# Minimum direct gap, density and volume per atom for crystals that contain fluorine

Below are the minimum direct gap, density and volume per atom of 9 crystals that contain fluorine. All values were calculated at the PBE+D4 level with CP2K 2026.2.

| crystal | minimum direct gap (eV) | density (g/cm³) | volume per atom (Å³) |
|---|---|---|---|
| Na4SrSe2F2 (P4/mmm) | 1.37 | 2.5 | 27.86 |
| BaHgCl2F2 (R-3m) | 1.95 | 4.7 | 26.14 |
| K2NaBiF6 (P4/mmm) | 3.32 | 3.6 | 19.56 |
| CaF2 (P4/mmm) | 5.60 | 3.0 | 14.17 |
| KF (rock salt) | 6.11 | 2.5 | 19.63 |
| CsSrF3 (cubic perovskite) | 6.25 | 4.1 | 22.57 |
| CaF2 (Pmc2_1) | 6.54 | 2.9 | 14.69 |
| CaF2 (fluorite) | 7.39 | 3.1 | 14.00 |
| CaF2 (Pnma) | 7.50 | 3.4 | 12.89 |

Crystals with a larger minimum direct gap tend to have a smaller volume per atom, although the trend is not strict. Compare CsSrF3 with K2NaBiF6. The minimum direct gap is 6.25 eV for CsSrF3 and 3.32 eV for K2NaBiF6, so it is larger for CsSrF3, yet the volume per atom of CsSrF3, 22.57 Å³, is larger than the 19.56 Å³ of K2NaBiF6. The 4 crystals that contain calcium have a mean volume per atom of 13.94 Å³, against 23.15 Å³ for the others. The largest volume per atom in the table belongs to Na4SrSe2F2 (27.86 Å³), and the smallest to CaF2 (Pnma) (12.89 Å³).